For 12 crystals of space group R3, we calculated the band gap, density of states near the Fermi level, density and lattice parameter c with rev-vdW-DF2, using VASP 6.6.1, and the results are collected in the table below.

| crystal | band gap (eV) | DOS within 0.2 eV of the Fermi level (states/eV per atom) | density (g/cm³) | c (Å) |
|---|---|---|---|---|
| LiTaAuI6 | 0.00 | 0.645 | 6.3 | 19.78 |
| Mo2GePbTe6 | 0.00 | 0.473 | 6.9 | 19.69 |
| Ni2Sb2Se3S3 | 0.00 | 0.588 | 5.3 | 19.54 |
| Ni2Bi2Se3S3 | 0.00 | 0.650 | 6.5 | 19.05 |
| VSb2S6 | 0.00 | 0.388 | 3.9 | 18.41 |
| LiTaAuBr6 | 0.00 | 0.630 | 5.9 | 18.37 |
| Co2P2Se3S3 | 0.00 | 0.213 | 4.5 | 18.16 |
| CrRuBr3Cl3 | 0.00 | 0.760 | 4.4 | 17.48 |
| LiTaAuCl6 | 0.00 | 0.627 | 4.8 | 17.42 |
| LiAuMoCl6 | 0.00 | 0.550 | 4.2 | 17.26 |
| CrRuCl6 | 0.00 | 0.797 | 3.5 | 16.97 |
| CrNiCl6 | 0.00 | 0.857 | 3.2 | 16.89 |

The highest density in the table belongs to Mo2GePbTe6 (6.9 g/cm³), and the lowest belongs to CrNiCl6 (3.2 g/cm³). There is a broad tendency for the density to be higher in crystals whose lattice parameter c is larger. The trend does not hold for VSb2S6 and LiTaAuCl6. Although the lattice parameter c of VSb2S6, 18.41 Å, is larger than that of LiTaAuCl6, 17.42 Å, its density is lower, at 3.9 g/cm³ against 4.8 g/cm³. The 3 crystals that contain chromium have a mean density of 3.7 g/cm³, while the others average 5.4 g/cm³.